Table: minimum direct gap and electron affinity for films that contain phosphorus

Below are 10 films that contain phosphorus with their minimum direct gap and electron affinity, as calculated in SIESTA with LDA.

```
crystal              crystal structure                   film  minimum direct gap (eV)  electron affinity (eV)
LiZrSiP(100)                    P4/nmm                  3.5 Å                    0.381                    3.28
AlGaPN(11-20)                     P3m1                  5.2 Å                    1.477                    4.00
Na3P(0001)                    P6_3/mmc                  4.4 Å                    0.677                    1.64
Al2Ga2In2As3P3(100)                  –  8 Å, P at the surface                    1.190                    4.19
In2SbP(11-20)                     P3m1                  6.5 Å                    1.005                    4.49
NaSnP(11-20)                    P6_3mc                  3.8 Å                    0.757                    3.07
Ca4SbPO(100)                      I4mm                  4.5 Å                    1.664                    0.64
Ga3As2P(11-20)                    P3m1                  3.9 Å                    1.901                    3.78
AlP(10-10)                    wurtzite                 10.0 Å                    1.836                    3.95
Ga3AsP2(010)                      Imm2                 11.7 Å                    1.563                    4.37
```

There is no clear pattern linking the electron affinity to the minimum direct gap in this table.